Table of electron affinity, ionisation energy and band gap for films with (110) faces

The table below lists the electron affinity, ionisation energy and band gap of 7 films with (110) faces, as I calculated them with HSE06@PBE in GPAW 26.7.0. For the structures I relied on a prior relaxation with PBEsol.

```
crystal        crystal structure                     film  electron affinity (eV)  ionisation energy (eV)  band gap (eV)
CsI(110)               rock salt                   10.8 Å                   1.385                    5.85            4.5
AlSb(110)                      –   9 Å, Sb at the surface                   3.902                    5.15            1.2
Cd5Se2S3(110)                  –  10 Å, Se at the surface                   4.027                    6.27            2.2
Si(110)                  diamond          3.8 Å, H-capped                   2.648                    5.52            2.9
ZnO(110)             zinc blende                    9.7 Å                   4.731                    7.52            2.8
Rb2IBr(110)               P4/mmm                   14.2 Å                   1.421                    6.45            5.0
SnC(110)             zinc blende          3.6 Å, H-capped                   1.634                    5.49            3.9
```

No crystal here has an electron affinity above that of ZnO(110) (4.731 eV) or below that of CsI(110) (1.385 eV). Crystals with a larger band gap mostly have a smaller electron affinity. I note ZnO(110) and AlSb(110) as one departure from the rule. The band gap of ZnO(110) (2.8 eV) is larger than that of AlSb(110) (1.2 eV), and still its electron affinity, 4.731 eV, is larger than 3.902 eV.